**Crystals of space group Fd-3m: volume per atom and formation energy**

These 13 crystals of space group Fd-3m are listed with their volume per atom and formation energy, which we calculated with r2SCAN in VASP 6.6.1. The mean atomic mass is not a calculated result. It follows directly from the formula.

```
crystal   mean atomic mass (u)  volume per atom (Å³)  formation energy (eV/atom)
In3Te4                     122                 34.51                       -0.36
Al3Te4                      84                 28.10                       -0.39
SnSe2                       92                 27.25                       -0.42
SnS2                        61                 23.65                       -0.50
Si3P4                       30                 17.01                        0.00
Cu3S4                       46                 16.37                       -0.10
LiAl                        17                 15.94                       -0.21
Co3S4                       44                 14.15                       -0.50
Os2Sb2O7                    67                 11.96                       -1.09
In2Os2O7                    66                 11.59                       -1.36
Y2Ge2O7                     40                 11.11                       -2.91
Sc2Os2O7                    53                 11.05                       -2.23
Sc2Ti2O7                    27                 10.76                       -3.53
```

The largest volume per atom belongs to In3Te4, at 34.51 Å³, and the smallest volume per atom to Sc2Ti2O7, at 10.76 Å³. Crystals with a higher formation energy tend to have a larger volume per atom as well, though not in every case.

Take Si3P4 and In3Te4: the formation energy is higher for Si3P4 (0.00 eV/atom against -0.36 eV/atom), but the volume per atom is smaller (17.01 Å³ against 34.51 Å³). The mean volume per atom is 11.29 Å³ for the 5 crystals that contain oxygen and 22.12 Å³ for all the others.